**Crystals of space group Cmcm that contain oxygen: band gaps**

Listed here are 11 crystals of space group Cmcm that contain oxygen with their band gaps, calculated at the r2SCAN+rVV10 level using VASP. The geometry of each crystal comes from a prior relaxation with r2SCAN. I obtained the mean atomic mass from the formula, not from the calculations.

```
crystal  mean atomic mass (u)  band gap (eV)
Al2O3                    20.4           5.58
CrHO2                    21.3           1.79
MgVO3                    24.6           1.73
NaV2O5                   25.6           0.44
VCdO3                    42.3           0.98
KTaO3                    53.6           4.53
MgHf2O5                  57.7           5.39
WO3                      58.0           1.70
BaCuO2                   58.2           0.00
CaHf2O5                  59.6           5.25
SrHfO3                   62.8           4.55
```

I find no clear connection between the mean atomic mass and the band gap of these crystals. Of the crystals in the table, Al2O3 has the largest band gap (5.58 eV) and BaCuO2 the smallest (0.00 eV).